For 7 crystals of space group P-43m that contain nitrogen, the table gives Poisson's ratio, refractive index and formation energy. The values come from PBE calculations run in VASP.

```
crystal  Poisson's ratio  long-wavelength refractive index  formation energy (eV/atom)
InB3N4             0.271                             2.374                       -0.16
B4PN3              0.142                             2.470                       -0.53
Mg4TiN4            0.245                             2.520                       -0.61
Mg4HfN4            0.260                             2.363                       -0.77
AlB3N4             0.190                             2.168                       -0.96
Al3InN4            0.265                             2.314                       -0.96
Al3BN4             0.232                             2.203                       -1.13
```

Formation energy ranges from -1.13 eV/atom for Al3BN4 up to -0.16 eV/atom for InB3N4. As a rule, the entries with a higher formation energy are also those with a higher refractive index. Compare InB3N4 with Mg4TiN4. InB3N4 has the higher formation energy, -0.16 eV/atom against -0.61 eV/atom, and still its refractive index of 2.374 is lower than the 2.520 of Mg4TiN4. The 3 crystals that contain aluminium have a mean formation energy of -1.02 eV/atom, the others one of -0.52 eV/atom.